12 point defects in crystals that contain germanium listed. Their distance to the site's neighbours and maximum gap near the Fermi level were calculated with r2SCAN, run in the unnamed code.

```
crystal,crystal structure,defect,mean distance to neighbours (Å),max. gap near the Fermi level (eV)
Ge4Te3S,Cm,"Sb-doped, cell of 32 atoms",2.76,0.3
Ge3N4,P6_3/m,16.7% Ag,2.07,0.7
SiGe9,I-4m2,"In-doped, cell of 50 atoms",2.58,0.5
Ag2HgGeTe3S,Cm,"Cl-doped, cell of 32 atoms",2.72,0.3
Mg2GeO4,spinel,"P-doped, cell of 56 atoms",2.12,1.4
Si5Ge7,C2,"Bi-doped, cell of 36 atoms",2.70,0.7
ZnGeO3,R3c,"Cd-doped, cell of 40 atoms",2.11,2.3
Si5GeN8,Pm,"S-doped, cell of 28 atoms",2.16,2.5
MgGeP2,I-42d,"Si-doped, cell of 40 atoms",2.26,1.7
SiGe,P1,"Al-doped, cell of 48 atoms",2.43,0.7
Si9Ge,Cm,"P-doped, cell of 30 atoms",2.34,0.8
Si3Ge,R3m,"8.33% Ga, +1% biaxial strain in the (0001) plane",2.39,0.4
```

Maximum gap near the Fermi level and distance to the site's neighbours tend to move in opposite directions here. There are exceptions. Si-doped MgGeP2 is an exception with respect to Ge3N4 with 16.7% Ag. Its maximum gap near the Fermi level is larger (1.7 eV against 0.7 eV), but its distance to the site's neighbours is larger (2.26 Å against 2.07 Å). Another exception: Bi-doped Si5Ge7 against Si3Ge with 8.33% Ga. The maximum gap near the Fermi level of Bi-doped Si5Ge7 is larger, 0.7 eV against 0.4 eV. Its distance to the site's neighbours is still larger, 2.70 Å against 2.39 Å.